## Band gaps of crystals of space group Cm that contain nitrogen

This table holds the band gaps that I calculated for 13 crystals of space group Cm that contain nitrogen. The calculations were done with r2SCAN in GPAW. For the structures, I used those obtained earlier by relaxation with PBEsol. The column with the mean atomic mass comes from the formulas, not from the calculations.

```
crystal      mean atomic mass (u)  band gap (eV)
Ga5InN6                     45.62           1.77
Al5GaPN5                    25.47           2.12
YAl2Ga4InN8                 40.54           2.14
Ga3AlN4                     36.52           3.05
Al2GaInN4                   36.82           2.21
GaAlN2                      31.18           3.64
Al4GaIn2BN8                 33.13           2.42
SiGeN2O                     28.95           4.17
Al4GaInN6                   31.38           2.84
Al3InAs3N                   54.32           0.86
Sc3AlIn2N6                  39.63           2.22
YAl2Ga2InN6                 40.10           2.06
Y3Ga2InN6                   50.42           1.74
```

Crystals with a higher mean atomic mass mostly have a smaller band gap. This does not hold for Ga3AlN4 and Al5GaPN5. Although Ga3AlN4 has the higher mean atomic mass (36.52 u against 25.47 u), its band gap of 3.05 eV is larger than that of Al5GaPN5, 2.12 eV. The largest value of band gap in this set, 4.17 eV, is that of SiGeN2O. The smallest, 0.86 eV, is that of Al3InAs3N.